### Results for single layers: electron affinity and ionisation energy

The table lists electron affinity and ionisation energy for 18 single layers. We compute all values with LAK in VASP. We take structures that were relaxed beforehand with PBEsol, not with the method of these calculations.

| crystal | electron affinity (eV) | ionisation energy (eV) |
|---|---|---|
| GaSe | 3.23 | 6.2 |
| Al6Se5S | 3.62 | 6.3 |
| MnBiSbTe4 | 3.72 | 4.5 |
| InBiBr6 | 3.81 | 7.4 |
| GaIn5Te2Se4 | 3.88 | 5.9 |
| BiBr3 | 3.90 | 7.5 |
| GaIn5Te5Se | 3.94 | 5.7 |
| CuTe2Cl | 3.98 | 5.1 |
| CuTe2Br | 4.00 | 5.2 |
| NaAgBi2Cl8 | 4.41 | 6.5 |
| ZnCdF4 | 4.51 | 9.2 |
| HgSbSeS2 | 4.57 | 6.1 |
| SnS2 | 4.95 | 7.2 |
| ZrHfSe4 | 4.97 | 5.9 |
| HfSnN2Cl2 | 5.16 | 7.4 |
| GeSnSe4 | 5.32 | 6.0 |
| ZrTiSn2Se8 | 5.33 | 6.2 |
| ZrSnN2Cl2 | 5.36 | 7.4 |

The ionisation energy does not follow the electron affinity in any clear way here. The electron affinity hardly separates ZnCdF4 (4.51 eV) from HgSbSeS2 (4.57 eV). The ionisation energy does, with 9.2 eV against 6.1 eV. ZrSnN2Cl2 has the largest electron affinity in the table, at 5.36 eV, and GaSe the smallest, at 3.23 eV.